# Results for point defects in crystals that contain tin: distance to the site's neighbours and maximum atomic spin moment

The table lists 15 point defects in crystals that contain tin with their distance to the site's neighbours and maximum atomic spin moment. All values were calculated with PBEsol in VASP.

```json
[
  {"crystal": "Si4GeSnN8", "crystal structure": "P1", "defect": "Ga-doped, cell of 28 atoms", "mean distance to neighbours (Å)": 1.9703, "max. spin moment of an atom (μB)": 0.119},
  {"crystal": "SrSnO3", "crystal structure": "R-3", "defect": "In-doped, cell of 30 atoms", "mean distance to neighbours (Å)": 2.1732, "max. spin moment of an atom (μB)": 0.133},
  {"crystal": "BaSnO3", "crystal structure": "cubic perovskite", "defect": "Tl-doped, cell of 40 atoms", "mean distance to neighbours (Å)": 2.9166, "max. spin moment of an atom (μB)": 0.297},
  {"crystal": "SiGeSn2O8", "crystal structure": "Immm", "defect": "P-doped, cell of 24 atoms", "mean distance to neighbours (Å)": 2.3162, "max. spin moment of an atom (μB)": 0.362},
  {"crystal": "SnO2", "crystal structure": "I4_1/amd", "defect": "As-doped, cell of 30 atoms", "mean distance to neighbours (Å)": 2.5250, "max. spin moment of an atom (μB)": 0.387},
  {"crystal": "WSnO4", "crystal structure": "P2_13", "defect": "In-doped, cell of 24 atoms", "mean distance to neighbours (Å)": 2.2241, "max. spin moment of an atom (μB)": 0.405},
  {"crystal": "Ba3Hf2SnO9", "crystal structure": "P4/mmm", "defect": "5.56% N", "mean distance to neighbours (Å)": 2.1047, "max. spin moment of an atom (μB)": 0.509},
  {"crystal": "HfSnO4", "crystal structure": "I4_1md", "defect": "6.25% N", "mean distance to neighbours (Å)": 2.1227, "max. spin moment of an atom (μB)": 0.526},
  {"crystal": "ZnSnO3", "crystal structure": "C2/m", "defect": "8.33% N", "mean distance to neighbours (Å)": 2.0410, "max. spin moment of an atom (μB)": 0.529},
  {"crystal": "CaCu2SnSe4", "crystal structure": "I-4", "defect": "Ni-doped, cell of 32 atoms", "mean distance to neighbours (Å)": 2.3422, "max. spin moment of an atom (μB)": 0.672},
  {"crystal": "Li4NiHg2Sn", "crystal structure": "R3m", "defect": "Co-doped, cell of 32 atoms", "mean distance to neighbours (Å)": 2.6576, "max. spin moment of an atom (μB)": 0.718},
  {"crystal": "ScCo2Sn", "crystal structure": "Heusler", "defect": "Ta-doped, cell of 32 atoms", "mean distance to neighbours (Å)": 2.5754, "max. spin moment of an atom (μB)": 0.750},
  {"crystal": "ZnCdSn2O6", "crystal structure": "R3", "defect": "Cr-doped, cell of 40 atoms", "mean distance to neighbours (Å)": 1.9403, "max. spin moment of an atom (μB)": 1.927},
  {"crystal": "Ba2TiSnO6", "crystal structure": "Fm-3m", "defect": "Fe-doped, cell of 40 atoms", "mean distance to neighbours (Å)": 1.9601, "max. spin moment of an atom (μB)": 3.163},
  {"crystal": "MnCo2Sn", "crystal structure": "Heusler", "defect": "Bi-doped, cell of 32 atoms", "mean distance to neighbours (Å)": 2.5882, "max. spin moment of an atom (μB)": 3.188}
]
```

Bi-doped MnCo2Sn has the largest maximum atomic spin moment in the table, 3.188 μB. Ga-doped Si4GeSnN8 has the smallest, 0.119 μB. The data give no clear trend between the maximum atomic spin moment and the distance to the site's neighbours. Fe-doped Ba2TiSnO6 and Bi-doped MnCo2Sn have nearly the same maximum atomic spin moment, 3.163 μB and 3.188 μB. Their distances to the site's neighbours differ clearly, with 1.9601 Å against 2.5882 Å.